Given below are minimum direct gaps of 10 crystals of space group Cmc2_1, as calculated with G0W0@PBE using VASP. Prior to these calculations, all structures had been relaxed with rev-vdW-DF2. Mean atomic masses are taken from the formulas, not from the calculations.

| crystal | minimum direct gap (eV) | mean atomic mass (u) |
|---|---|---|
| ClF3 | 6.3 | 23.11 |
| BrF3 | 5.4 | 34.22 |
| IF3 | 4.9 | 45.97 |
| ZnSnO2 | 2.0 | 54.02 |
| GeSnO2 | 2.7 | 55.83 |
| SnO | 2.0 | 67.35 |
| GePbO2 | 2.0 | 77.96 |
| ZnGeO2 | 2.9 | 42.50 |
| SnPbO2 | 1.9 | 89.48 |
| GeO | 2.9 | 44.31 |

Of all entries, ClF3 has the largest minimum direct gap (6.3 eV) and SnPbO2 the smallest (1.9 eV). Where the mean atomic mass is higher, the minimum direct gap is usually smaller. Compare IF3 (mean atomic mass 45.97 u, minimum direct gap 4.9 eV) with ZnGeO2 (mean atomic mass 42.50 u, minimum direct gap 2.9 eV). IF3 has the higher mean atomic mass, yet the larger minimum direct gap.